Using UPET at the PET-OMat-S level, we obtain the maximum zone-centre phonon frequency without LO shift and minimum optical phonon frequency of 8 crystals of space group C2/m that contain germanium, listed in the table. The formula fixes the mean atomic mass, so this column is not a calculated result.

\begin{tabular}{lrrr}
\hline
crystal & mean atomic mass (u) & max. phonon at Γ, no LO shift (cm⁻¹) & min. optical phonon at Γ (cm⁻¹) \\
\hline
SiGePb & 103 & 387 & 22 \\
CaLaPd4Ge4 & 90 & 210 & 38 \\
Ge & 73 & 290 & 57 \\
Ge4Sn3S7 & 62 & 236 & -96 \\
SiGe3 & 61 & 437 & 86 \\
SiGe2 & 58 & 450 & 89 \\
In2Ge2O7 & 44 & 953 & 22 \\
Si3Ge & 39 & 493 & 93 \\
\hline
\end{tabular}

The maximum zone-centre phonon frequency without LO shift is highest for In2Ge2O7, at 953 cm⁻¹, and lowest for CaLaPd4Ge4, at 210 cm⁻¹. Crystals with a higher maximum zone-centre phonon frequency without LO shift mostly have a lower mean atomic mass. A comparison of SiGePb and Ge4Sn3S7 runs against this tendency. SiGePb has the higher maximum zone-centre phonon frequency without LO shift of the two (387 cm⁻¹ against 236 cm⁻¹), while its mean atomic mass (103 u) is higher than that of Ge4Sn3S7 (62 u). A negative value in the frequency column marks an imaginary mode. Where such a mode appears, the structure does not remain stable in this form.